### Density of states near the Fermi level and change in volume per atom for a set of point defects in crystals that contain hafnium

The following values of density of states near the Fermi level and change in volume per atom were computed for 12 point defects in crystals that contain hafnium. All calculations were performed with rev-vdW-DF2 in VASP 6.6.1.

| crystal | crystal structure | defect | DOS within 0.4 eV of the Fermi level (states/eV per atom) | change in volume (%) |
|---|---|---|---|---|
| HfPtTeSe3 | Pm | 16.7% I | 0.44 | 4.9 |
| Hf2Mo2Te3Se5 | P3m1 | 6.67% I | 0.50 | 1.3 |
| HfNbTe4 | P-6m2 | 6.25% As | 0.52 | 0.9 |
| HfMoTeSe3 | P3m1 | Ta-doped, cell of 24 atoms | 0.53 | 0.7 |
| HfMoTe2S2 | P-6m2 | 12.5% Bi | 0.47 | 0.6 |
| HfReSe2S2 | P-6m2 | Br-doped, +2.4% biaxial strain in the (0001) plane, cell of 24 atoms | 0.46 | 0.5 |
| HfPtTe2S2 | Pm | P-doped, cell of 24 atoms | 0.27 | -0.1 |
| HfTaSe4 | P-3m1 | S-doped, cell of 24 atoms | 0.35 | -0.6 |
| ZrHfTeSe3 | P3m1 | As-doped, cell of 24 atoms | 0.25 | -1.9 |
| Hf4TeSe7 | P3m1 | 14.3% Cl | 0.27 | -2.0 |
| HfTe2 | CdI2 type | W-doped, cell of 27 atoms | 0.40 | -2.4 |
| HfTiSe4 | P-3m1 | 25% As | 0.41 | -2.5 |

As a rule, though not without exceptions, the density of states near the Fermi level is higher for those crystals whose change in volume per atom is larger. An exception to this is found in P-doped HfPtTe2S2 and HfTiSe4 with 25% As. The change in volume per atom of P-doped HfPtTe2S2 is larger (-0.1 % against -2.5 %), yet its density of states near the Fermi level is lower, at 0.27 states/eV per atom compared with 0.41 states/eV per atom. Another case of this kind is found when HfPtTeSe3 with 16.7% I is compared with Ta-doped HfMoTeSe3. The larger change in volume per atom belongs to HfPtTeSe3 with 16.7% I (4.9 % versus 0.7 %), but a density of states near the Fermi level of 0.44 states/eV per atom is obtained for it, which is lower than the 0.53 states/eV per atom of Ta-doped HfMoTeSe3.